### Computed transverse speed of sound, minimum optical phonon frequency and longitudinal speed of sound for crystals of space group Imm2 that contain molybdenum

Calculations with PET-OMAD-S, performed in UPET, provide the transverse speed of sound, minimum optical phonon frequency and longitudinal speed of sound of the 13 crystals of space group Imm2 that contain molybdenum shown below.

```
crystal    transverse speed of sound (km/s)  min. optical phonon at Γ (cm⁻¹)  longitudinal speed of sound (km/s)
TiNbMo2                               2.574                              172                                5.47
Ti2VMoN2                              3.748                              151                                7.04
W5MoN6                                2.769                               73                                5.80
Ti2RuMoN2                             3.807                              163                                7.07
HfTaMoC3                              3.269                               75                                6.12
NbMo                                  2.547                               97                                5.44
ZrHfW2Mo2                             2.179                              126                                4.65
NbW2Mo                                2.531                              143                                5.08
Ti2NbMoN2                             3.687                              144                                6.77
TaMoC2                                3.904                              199                                6.80
HfMoAs2                               2.906                              116                                5.19
Ti2MoCN2                              4.809                              172                                8.45
Ti3MoN2                               3.971                              197                                7.24
```

- Among these crystals, Ti2MoCN2 shows the highest transverse speed of sound (4.809 km/s), while ZrHfW2Mo2 shows the lowest (2.179 km/s).
- There is a general tendency for the transverse speed of sound to be higher when the longitudinal speed of sound is higher.
- Compared with HfMoAs2, TiNbMo2 has a higher longitudinal speed of sound (5.47 km/s versus 5.19 km/s) but a lower transverse speed of sound (2.574 km/s versus 2.906 km/s), contrary to the general pattern.